### Calculated mean nearest-neighbour distance, elastic constant C12 and Debye temperature of crystals of three elements

The table lists the mean nearest-neighbour distance, elastic constant C12 and Debye temperature of 9 crystals of three elements, as calculated at the PBEsol level with VASP 6.6.1.

```
crystal	structure	mean nearest-neighbour distance (Å)	C12 (GPa)	elastic Debye temperature (K)
Rb2PtH6	Fm-3m	1.950	11.2	175.73
Cs3TaO8	I-42m	1.902	22.9	188.99
ZnHg2S3	P3m1	2.428	47.3	198.43
CsHgF3	cubic perovskite	2.479	39.1	202.47
CaPbF4	R-3m	2.387	63.6	297.16
TiMoC	I4_1md	2.033	141.9	498.71
LaGaO3	cubic perovskite	2.093	124.8	563.38
Nb6C5N	P-31m	2.213	183.5	636.05
YSc3B8	P6/mmm	2.045	49.8	1007.11
```

Crystals with a higher elastic constant C12 tend to have a higher Debye temperature as well. TiMoC goes against this: its elastic constant C12 is higher than that of YSc3B8 (141.9 GPa against 49.8 GPa), yet its Debye temperature is lower (498.71 K against 1007.11 K). The highest Debye temperature in the table is found for YSc3B8 (1007.11 K), and the lowest for Rb2PtH6 (175.73 K).